## Calculated maximum zone-centre phonon frequency without LO shift, shear modulus, lattice parameter b and lattice parameter a of crystals of space group Cmme that contain silicon

The table below gives the maximum zone-centre phonon frequency without LO shift, shear modulus, lattice parameter b and lattice parameter a of 6 crystals of space group Cmme that contain silicon. All values come from PET-OMat-S calculations carried out in UPET 0.3.1. The calculations say nothing about whether all of these crystals can be made. Some of them are purely hypothetical.

```
crystal,"max. phonon at Γ, no LO shift (cm⁻¹)",shear modulus (GPa),b (Å),a (Å)
HfCoNiSi2,506,80.39,9.7521,5.268
HfCoIrSi2,528,90.98,9.6987,5.517
HfCoPtSi2,541,79.14,10.0934,5.392
WMoSi4,430,159.21,7.8728,4.558
HfCoRuSi2,499,81.80,9.4879,5.572
HfCoPdSi2,519,70.91,10.1033,5.374
```

The table shows a general tendency for the shear modulus to drop as the lattice parameter b grows. HfCoIrSi2 and HfCoRuSi2 depart from the trend. With a lattice parameter b of 9.6987 Å, HfCoIrSi2 exceeds HfCoRuSi2 (9.4879 Å), yet the shear modulus of HfCoIrSi2, 90.98 GPa, is higher than that of HfCoRuSi2, 81.80 GPa. Replacing one element by the next heavier member of its group does not shift the lattice parameter b consistently: HfCoNiSi2 9.7521 Å, HfCoPdSi2 10.1033 Å, HfCoPtSi2 10.0934 Å.